PBEsol calculations in the unnamed code gave the surface energy, electron affinity, ionisation energy and band gap listed here for 10 films that contain oxygen.

| crystal | crystal structure | film | surface energy (J/m²) | electron affinity (eV) | ionisation energy (eV) | band gap (eV) |
|---|---|---|---|---|---|---|
| MgTaNbO6(100) | P-42_1m | 7.1 Å | 1.1 | 5.135 | 7.9 | 2.796 |
| ThSiO4(110) | I4_1/amd | 7.6 Å | 1.2 | 2.900 | 7.0 | 4.115 |
| Cd2H2BrClO2(11-20) | P3m1 | 5.5 Å | 0.4 | 4.234 | 6.9 | 2.648 |
| Si2N2O(110) | Cmc2_1 | 14.1 Å | 1.9 | 3.008 | 6.8 | 3.749 |
| MgZn3O4(010) | Cm | 6.5 Å | 1.1 | 4.097 | 5.9 | 1.802 |
| SrHfO3(001) | Pnma | 8.6 Å | 1.4 | 2.218 | 5.8 | 3.610 |
| In4Te3O3(010) | Cm | 8.3 Å | 0.4 | 4.690 | 5.5 | 0.800 |
| GaCuO2(11-20) | R-3m | 4.5 Å | 1.2 | 4.138 | 4.8 | 0.653 |
| MgO(110) | rock salt | 10.4 Å | 2.3 | 2.563 | 4.7 | 2.108 |
| CaFeSO(11-20) | P6_3mc | 7.5 Å | 0.6 | 3.532 | 3.7 | 0.174 |

Surface energy and electron affinity mostly run opposite: a higher surface energy usually comes with a smaller electron affinity. Compare MgTaNbO6(100) and Cd2H2BrClO2(11-20): the surface energy of MgTaNbO6(100) is higher (1.1 J/m² against 0.4 J/m²), but its electron affinity is larger (5.135 eV against 4.234 eV). GaCuO2(11-20) also deviates. Its surface energy of 1.2 J/m² is higher than the 0.6 J/m² of CaFeSO(11-20), but its electron affinity of 4.138 eV is larger than the 3.532 eV of CaFeSO(11-20).